# Crystals that contain oxygen: band gap, median optical transition energy, volume per atom and density

The table lists the band gap, median optical transition energy, volume per atom and density of 13 crystals that contain oxygen. All values were calculated with rev-vdW-DF2 in VASP 6.6.1.

```
crystal     structure  band gap (eV)  median optical transition energy (eV)  volume per atom (Å³)  density (g/cm³)
CO2              Cmce            6.4                                  8.947                 14.32              1.7
SiO2        CdI2 type            6.0                                 13.677                  9.54              3.5
Ge2O3             R-3            3.0                                  7.117                 13.68              4.7
GeSn3O6            R3            2.6                                  6.065                 16.45              5.3
Sn2O3             R-3            2.4                                  5.625                 17.25              5.5
RuO4             C2/c            2.3                                  4.306                 15.30              3.6
GePb5O8           P-1            2.1                                  4.854                 16.36              9.0
SiPb5O8           P-1            2.0                                  4.825                 15.80              8.9
MoO3           P2_1/m            1.8                                  5.191                 12.75              4.7
Mg2ZnGe3O6         Pm            1.2                                  5.573                 13.40              4.4
Sc2Ge2O5        P-3m1            1.0                                  4.857                 13.09              4.4
PdGeO3           C2/m            0.6                                  5.148                 12.52              6.0
In2Ge2O5        P-3m1            0.3                                  4.018                 13.64              6.2
```

The band gap tends to follow the median optical transition energy. When the median optical transition energy is higher, the band gap is mostly larger. An exception is Mg2ZnGe3O6. Its median optical transition energy of 5.573 eV is higher than the 4.306 eV of RuO4. Its band gap of 1.2 eV is smaller than the 2.3 eV of RuO4. SiO2 has the highest median optical transition energy in the table, 13.677 eV. In2Ge2O5 has the lowest, 4.018 eV.